### Computed minimum direct gap, Poisson's ratio and shear modulus for crystals that contain selenium

For 13 crystals that contain selenium, the table gives the minimum direct gap, Poisson's ratio and shear modulus obtained from PBE+D3 calculations in CP2K.

```
crystal	structure	minimum direct gap (eV)	Poisson's ratio	shear modulus (GPa)
Ga2SeS	P-6m2	0.9	0.2372	23.1
LiSbSe2	R-3m	0.6	0.2375	27.5
Hg3SeS2	C2	0.8	0.2505	13.2
In2SeS	P-3m1	0.4	0.2858	15.3
In2SeS	P-6m2	0.4	0.2871	15.0
SrLi4Se2I2	P4/mmm	2.2	0.3028	11.4
CaLi4Se2I2	P4/mmm	2.5	0.3035	11.9
Li4PbSe2I2	P4/mmm	0.8	0.3071	11.3
BaLi4Se2I2	P4/mmm	1.4	0.3130	10.0
GaAgSe2	I-42d	0.3	0.3696	16.3
CdSe	zinc blende	0.6	0.3736	13.9
HgPbSe2	R3m	0.8	0.4207	4.2
AuSbSeS	R3m	1.4	0.4402	5.7
```

Among these crystals, LiSbSe2 has the highest shear modulus, at 27.5 GPa, while HgPbSe2 has the lowest, at 4.2 GPa. In general, a higher shear modulus goes with a lower Poisson's ratio in this table. With a shear modulus of 16.3 GPa, GaAgSe2 exceeds Hg3SeS2 (13.2 GPa) in this respect, yet the Poisson's ratio of GaAgSe2, 0.3696, is higher than that of Hg3SeS2, 0.2505. Along the series CaLi4Se2I2 11.9 GPa, SrLi4Se2I2 11.4 GPa, BaLi4Se2I2 10.0 GPa, where one element moves down its group, the shear modulus falls at each step.